**Crystals of space group F-43m: elastic constant C44, bulk modulus and mean nearest-neighbour distance**

Below are CHGNet 0.3.0 results for 13 crystals of space group F-43m. The calculations were run in the chgnet package and give the elastic constant C44, bulk modulus and mean nearest-neighbour distance of each crystal.

| crystal | C44 (GPa) | bulk modulus (GPa) | mean nearest-neighbour distance (Å) |
|---|---|---|---|
| CsRbGeF6 | 3.8 | 14.10 | 2.1432 |
| CsRbSiF6 | 5.0 | 15.21 | 2.0433 |
| MoTeS | 5.9 | 22.02 | 2.5303 |
| PtTeS | 10.0 | 31.80 | 2.5218 |
| CdCo4HgO8 | 25.9 | 75.80 | 1.9883 |
| ZnCdCo4O8 | 32.4 | 120.73 | 1.9545 |
| Be5Au | 33.8 | 119.55 | 2.2839 |
| CaCdCo4O8 | 36.3 | 87.05 | 1.9865 |
| NaLuCo4O8 | 45.7 | 123.10 | 1.9705 |
| Be5Pd | 48.3 | 114.21 | 2.2436 |
| Be5Pt | 51.8 | 155.58 | 2.2335 |
| TiZn4SiO8 | 60.5 | 178.49 | 1.8582 |
| NaLaTaAlO6 | 67.5 | 172.87 | 2.0817 |

Of all crystals listed, NaLaTaAlO6 has the highest elastic constant C44 (67.5 GPa). CsRbGeF6 has the lowest elastic constant C44 (3.8 GPa). The elastic constant C44 generally increases with the bulk modulus. This holds for most, though not necessarily all, of the crystals.

Compare ZnCdCo4O8 with CaCdCo4O8. The bulk modulus is 120.73 GPa for ZnCdCo4O8 and 87.05 GPa for CaCdCo4O8. The elastic constant C44, however, is 32.4 GPa for ZnCdCo4O8 and 36.3 GPa for CaCdCo4O8, so that of ZnCdCo4O8 is lower. Of the crystals listed, 6 contain oxygen. These have a mean elastic constant C44 of 44.7 GPa, compared with 22.7 GPa for the remainder.